The following table gathers calculated ionisation energy, electron affinity and minimum direct gap for 15 films with (0001) faces. The calculations were performed in GPAW at the PBE level. The crystal structures had previously been relaxed with PBEsol.

| crystal | crystal structure | film | ionisation energy (eV) | electron affinity (eV) | minimum direct gap (eV) |
|---|---|---|---|---|---|
| Si15P2N18(0001) | – | 7 Å, P at the surface | 5.6 | 4.2 | 1.67 |
| Sb(0001) | R-3m | 3.7 Å | 5.1 | 4.1 | 0.99 |
| Si(0001) | P6_3/mmc | 12.6 Å, H-capped | 4.5 | 3.6 | 1.40 |
| C(0001) | P6_3/mmc | 18.7 Å, H-capped | 3.1 | 0.8 | 2.25 |
| Li2MgPb(0001) | P6_3/mmc | 4.3 Å | 2.6 | 2.3 | 0.28 |
| Ge(0001) | P6_3/mmc | 13.1 Å, H-capped | 4.2 | 3.9 | 0.31 |
| CO2(0001) | P3_221 | 4.6 Å | 8.8 | 3.3 | 5.65 |
| GeO2(0001) | P3_121 | 7.6 Å | 8.0 | 5.2 | 2.90 |
| Ba9Al2GaN9(0001) | – | 8 Å, Al at the surface | 2.9 | 2.2 | 0.78 |
| Ba9Sc2GaN9(0001) | – | 8 Å, Sc at the surface | 2.4 | 2.0 | 0.69 |
| Ga2O3(0001) | R-3c | 4.5 Å | 6.2 | 3.8 | 2.45 |
| Bi(0001) | R-3m | 3.9 Å | 4.2 | 3.8 | 0.42 |
| AlGaO3(0001) | R-3 | 4.4 Å | 5.9 | 3.0 | 2.84 |
| Na3Bi(0001) | P6_3/mmc | 9.6 Å | 2.8 | 2.7 | 0.15 |
| SiO2(0001) | – | 9 Å, O at the surface | 8.4 | 4.6 | 3.85 |

Of the crystals in the table, GeO2(0001) has the largest electron affinity, at 5.2 eV, and C(0001) the smallest, at 0.8 eV. A larger electron affinity tends to accompany a higher ionisation energy in this table. The tendency does not hold for Si15P2N18(0001) and CO2(0001). Although the electron affinity of Si15P2N18(0001) is larger (4.2 eV as against 3.3 eV), its ionisation energy of 5.6 eV is lower than the 8.8 eV of CO2(0001). Those crystals that contain silicon, 3 in number, average 4.1 eV in electron affinity, whereas the rest average 3.1 eV.